### Data set: crystals of space group Cm that contain oxygen and their volume per atom and density

This exercise uses calculated data for 14 crystals of space group Cm that contain oxygen. The table gives volume per atom and density, obtained with SevenNet-0 in SevenNet.

| crystal | volume per atom (Å³) | density (g/cm³) |
|---|---|---|
| Al3GaO6 | 10.00 | 4.10 |
| Mg2ZnCd3O6 | 14.49 | 5.23 |
| Zr3GeO8 | 13.96 | 4.70 |
| NaLaZr2O6 | 14.61 | 5.00 |
| HfNb2GeO8 | 15.03 | 5.20 |
| Hf3GeO8 | 13.42 | 7.59 |
| Ga2SiGeO7 | 11.51 | 4.62 |
| Si3GeO8 | 9.31 | 4.24 |
| HfCd2SnO6 | 14.11 | 7.27 |
| MgZn2O3 | 12.35 | 4.55 |
| ZnGa2Cd2GeO8 | 12.19 | 6.13 |
| Mg2CuGeO4 | 10.66 | 4.85 |
| Mg2SiGeO6 | 10.86 | 3.75 |
| Ti3GeO8 | 11.56 | 4.12 |

Compare any two crystals in the table. In most cases, the one with the higher density also has the larger volume per atom. An example against the trend is Hf3GeO8 compared with NaLaZr2O6. With 7.59 g/cm³ against 5.00 g/cm³, Hf3GeO8 has the higher density. Its volume per atom, however, is smaller: 13.42 Å³ against 14.61 Å³. We use one relation throughout. The density equals the mean atomic mass over the volume per atom. For mass in u and volume in Å³, a factor of 1.6605 converts the result to g/cm³. Of all the crystals, Hf3GeO8 has the highest density, with 7.59 g/cm³. At the other end stands Mg2SiGeO6, with 3.75 g/cm³. Take Ti3GeO8 4.12 g/cm³, Zr3GeO8 4.70 g/cm³, Hf3GeO8 7.59 g/cm³. From one member to the next, a single element is replaced by the one below it in its group. Each step increases the density. Consider only the 3 crystals that contain hafnium. Their mean density comes to 6.69 g/cm³. The remaining crystals give a mean of 4.66 g/cm³.